Here we compare density and mean nearest-neighbour distance for 13 crystals of space group C2/c. The values come from calculations with MACE-MPA-0, run in MACE 0.3.16.

| crystal | density (g/cm³) | mean nearest-neighbour distance (Å) |
|---|---|---|
| LuYSi2O7 | 5.0 | 1.7500 |
| Al2Ge2O7 | 4.0 | 1.7576 |
| CdSi2SnO6 | 4.8 | 1.7704 |
| Li2CrO3 | 3.0 | 1.8593 |
| ScGaO3 | 4.1 | 1.8816 |
| NaTaGeO5 | 5.5 | 1.8922 |
| ScNbO4 | 4.9 | 1.9548 |
| Cu2PbO2 | 7.8 | 1.9564 |
| YNbO4 | 5.3 | 1.9803 |
| LaNbO4 | 5.7 | 1.9958 |
| AuO | 10.5 | 2.0368 |
| Hf2CrN3 | 11.6 | 2.1485 |
| Ni2Pd | 9.9 | 2.5464 |

The highest density belongs to Hf2CrN3 (11.6 g/cm³). The lowest density belongs to Li2CrO3 (3.0 g/cm³). Density and mean nearest-neighbour distance tend to move together. Where the density is higher, the mean nearest-neighbour distance is mostly larger.

Not every crystal fits. LuYSi2O7 has a higher density than Li2CrO3 (5.0 g/cm³ against 3.0 g/cm³), but a smaller mean nearest-neighbour distance (1.7500 Å against 1.8593 Å). Consider the series ScNbO4 4.9 g/cm³, YNbO4 5.3 g/cm³, LaNbO4 5.7 g/cm³. One element moves down a group, and the density increases each time.